### A computational survey of minimum direct gaps in crystals that contain sulfur

Calculated values of the minimum direct gaps are presented for 9 crystals that contain sulfur. The calculations were carried out with VASP at the mTASK level. The calculations employ structures relaxed in advance with r2SCAN+D3(BJ). Unlike the other columns, the mean atomic mass is determined by the formula and not by calculation.

| crystal | structure | mean atomic mass (u) | minimum direct gap (eV) |
|---|---|---|---|
| InSbS | C2/m | 90 | 2.5 |
| SnS2 | R-3m | 61 | 2.7 |
| H2C7S6 | P-1 | 19 | 1.9 |
| PH2C8SF3 | P-1 | 15 | 2.2 |
| SiGeS4 | I4_1/a | 38 | 2.6 |
| SnS2 | CdI2 type | 61 | 2.9 |
| BS | R-3m | 21 | 4.1 |
| CS2 | Pnma | 25 | 4.2 |
| BS | P-3m1 | 21 | 4.1 |

CS2 shows the largest minimum direct gap of the set (4.2 eV). At the other end lies H2C7S6, with 1.9 eV. Comparison of the minimum direct gap with the mean atomic mass reveals no consistent trend across these crystals.